Calculated density of states near the Fermi level and mean nearest-neighbour distance for films with (111) faces

These 9 films with (111) faces are listed with their density of states near the Fermi level and mean nearest-neighbour distance, which we calculated with PBEsol in GPAW.

```
crystal	crystal structure	film	DOS within 0.2 eV of the Fermi level (states/eV per atom)	mean nearest-neighbour distance (Å)
SnSb2(111)	–	8 Å, Sb at the surface	0.65	3.300
Mg2Zr9Cd(111)	–	8 Å, Mg at the surface	1.63	3.031
Ta(111)	bcc	10.4 Å	1.09	2.725
Cu2Ag3(111)	–	12 Å, Cu at the surface	0.31	2.685
TiZn3(111)	Cu3Au type	17.8 Å	0.76	2.675
Al3Cu(111)	Cu3Au type	9.0 Å	0.38	2.674
Al3Co(111)	Cu3Au type	10.9 Å	0.48	2.563
Ga2Au(111)	antifluorite	3.5 Å	0.38	2.562
Cu3Ag(111)	Cu3Au type	4.3 Å	0.30	2.536
```

- Mg2Zr9Cd(111) has the highest density of states near the Fermi level in the table, 1.63 states/eV per atom, while Cu3Ag(111) has the lowest, 0.30 states/eV per atom.
- Sort by mean nearest-neighbour distance and the density of states near the Fermi level mostly climbs along, though a few crystals step out of line.
- Compare Cu2Ag3(111) and Al3Co(111). The mean nearest-neighbour distance of Cu2Ag3(111) is larger (2.685 Å against 2.563 Å), but its density of states near the Fermi level is lower (0.31 states/eV per atom against 0.48 states/eV per atom).
- A further case that does not fit is SnSb2(111) against Ta(111). Here SnSb2(111) has the larger mean nearest-neighbour distance, 3.300 Å to 2.725 Å, but its density of states near the Fermi level is lower, 0.65 states/eV per atom to 1.09 states/eV per atom.
- The 3 crystals that contain copper have a mean density of states near the Fermi level of 0.33 states/eV per atom. For the others it is 0.83 states/eV per atom.